Crystals that contain beryllium: calculated band gap and mean nearest-neighbour distance

The table lists the band gap and mean nearest-neighbour distance of 14 crystals that contain beryllium, calculated with WC in GPAW 26.7.0.

```
crystal	structure	band gap (eV)	mean nearest-neighbour distance (Å)
BeO	P4_2/mnm	6.91	1.6271
Be2C	antifluorite	1.11	1.8771
Be3HgSe2S2	P3m1	1.34	2.1831
ZnBeSe2	R3m	2.20	2.2804
BeCdSeS	P3m1	1.00	2.2860
CaBeSeS	P3m1	1.59	2.3467
ZrBeSi	P6_3/mmc	0.00	2.3633
BeSnSeS	P3m1	0.94	2.3657
LiBe2Ge2	P4/nmm	0.00	2.3944
NaBe2Ge2	P4/nmm	0.00	2.4676
CaBe2Ge2	P4/nmm	0.00	2.4768
ZnBeTe2	P-4m2	1.63	2.4940
BeGaPt2	Heusler	0.00	2.5833
BeTe	NiAs type	0.00	2.6613
```

Most crystals with a larger band gap show a smaller mean nearest-neighbour distance, although the pattern is not strict. ZnBeTe2 has a larger band gap than ZrBeSi (1.63 eV against 0.00 eV), yet its mean nearest-neighbour distance is larger: 2.4940 Å against 2.3633 Å.